### Formation energy and volume per atom, calculated for crystals of two elements

Below are 13 crystals of two elements with their formation energy and volume per atom. All values were calculated with PET-OMat-S+D3(BJ) using UPET.

| crystal | formation energy (eV/atom) | volume per atom (Å³) |
|---|---|---|
| SiSe2 (P6_222) | -0.1105 | 31.497 |
| GaSb (wurtzite) | -0.0833 | 28.833 |
| BaSe3 (P-42_1m) | -1.0727 | 28.004 |
| As2Te3 (C2/m) | -0.0224 | 27.551 |
| As2Se3 (Pnma) | -0.0966 | 23.667 |
| NiBr2 (R-3m) | -0.6356 | 22.896 |
| SiS2 (P2_1/c) | -0.7590 | 22.269 |
| GaS (P6_3/mmc) | -0.7231 | 21.463 |
| PtS2 (CdI2 type) | -0.4904 | 17.249 |
| ZnS (rock salt) | -0.6236 | 15.916 |
| Pd3Sn (Cu3Au type) | -0.5729 | 15.812 |
| Os2Si3 (P-4c2) | -0.4789 | 13.915 |
| Ge3N4 (Fd-3m) | -0.1475 | 10.025 |

In this table the volume per atom and the formation energy show no clear relation. Averaged over the 4 crystals that contain sulfur, the formation energy is -0.6490 eV/atom. The remaining crystals average -0.3578 eV/atom.